Oxygen vacancies compared by outward shift of the neighbours and maximum shift of a host atom

Listed below are 14 oxygen vacancies together with their outward shift of the neighbours and maximum shift of a host atom, as calculated in MACE at the MACE-MPA-0+D3(BJ) level.

| crystal | crystal structure | defect | mean outward shift of neighbours (Å) | max. shift of a host atom (Å) |
|---|---|---|---|---|
| LaTa2AlO8 | C2 | O vacancy (site 2 of 4), cell of 35 atoms | 0.22 | 0.955 |
| SnSiO4 | Cmmm | O vacancy (4-fold site), cell of 23 atoms | -0.23 | 0.876 |
| Si3SnO8 | Cmmm | O vacancy (next to 1 O, 2 Si and 1 Sn), cell of 23 atoms | -0.22 | 0.833 |
| Zn3AlInO6 | R3m | O vacancy (site 6 of 6), cell of 32 atoms | -0.17 | 0.396 |
| ZrTi3O8 | Cmmm | O vacancy (site 2 of 3), cell of 23 atoms | 0.32 | 0.377 |
| ZrHfTi2O8 | Cm | O vacancy (site 2 of 8), cell of 35 atoms | 0.11 | 0.307 |
| Al2O3 | C2/m | O vacancy (site 2 of 3), cell of 29 atoms | -0.03 | 0.294 |
| ZrHf2TiO8 | C2/m | O vacancy (next to 1 Hf, 1 Ti and 1 Zr), cell of 35 atoms | 0.19 | 0.263 |
| MgZnSn2O6 | R3 | O vacancy (site 1 of 2), cell of 39 atoms | 0.06 | 0.251 |
| HfGeSn2O8 | Pm | O vacancy (site 2 of 8), cell of 23 atoms | 0.06 | 0.229 |
| Ba3Ti2SnO9 | Cmm2 | O vacancy (next to 1 Sn and 1 Ti), cell of 29 atoms | 0.00 | 0.221 |
| Hf3TiO8 | C222 | O vacancy (site 2 of 3), cell of 35 atoms | 0.10 | 0.162 |
| Sr2ZrTiO6 | I4/m | O vacancy (site 2 of 2), cell of 39 atoms | 0.08 | 0.137 |
| ZrHfO4 | Pc | O vacancy (site 1 of 4), cell of 23 atoms | 0.04 | 0.086 |

The maximum shift of a host atom ranges from 0.086 Å for the O vacancy in ZrHfO4 up to 0.955 Å for the O vacancy in LaTa2AlO8. Across the table, the maximum shift of a host atom does not follow the outward shift of the neighbours in any clear way. Of the crystals in the table, 5 contain hafnium. Their maximum shift of a host atom averages 0.209 Å, against 0.482 Å for the others.